Included here are 14 point defects in crystals that contain gallium, each with its maximum gap near the Fermi level and substitution energy. The calculations were carried out in Quantum ESPRESSO at the PBEsol level.

```
crystal      crystal structure                      defect  max. gap near the Fermi level (eV)  substitution energy (eV)
ScGaIn2O6                   R3  Si-doped, cell of 40 atoms                                2.24                    -0.868
Ga4SnO8                   C2/m  Pb-doped, cell of 26 atoms                                0.88                     3.900
AlGa2P3                   P3m1  Si-doped, cell of 24 atoms                                1.18                     1.212
Sc4GaN5                   R-3m  In-doped, cell of 40 atoms                                0.35                     0.911
Al3Ga3In2N8                 Pm  Ge-doped, cell of 32 atoms                                1.11                     3.486
Y2ScGaN4                  R-3m  Al-doped, cell of 32 atoms                                0.71                     1.613
AlGaO3                     R3c  In-doped, cell of 40 atoms                                3.62                     1.230
GaAl3N4                  P-43m  Pb-doped, cell of 32 atoms                                1.88                     6.208
Ga5InP6                   P3m1  Al-doped, cell of 36 atoms                                0.89                    -0.361
Ga3As2P                     Cm   S-doped, cell of 24 atoms                                0.43                     0.274
AlGaIn2O6                   Cm  Si-doped, cell of 30 atoms                                1.74                    -3.355
Ga4GeO8                   C2/m  Al-doped, cell of 26 atoms                                2.47                    -2.898
GaIn3O6                     R3  Zr-doped, cell of 40 atoms                                1.47                    -4.171
AlGaB2N4                    Cm  In-doped, cell of 32 atoms                                3.27                     3.064
```

Sorting by maximum gap near the Fermi level does not bring the values of substitution energy into any recognisable order. Although their maximum gap near the Fermi level is almost identical, 0.88 eV for Pb-doped Ga4SnO8 and 0.89 eV for Al-doped Ga5InP6, the two differ markedly in substitution energy: 3.900 eV against -0.361 eV. The pure elements serve as the source and sink of exchanged atoms, and all defects are neutral.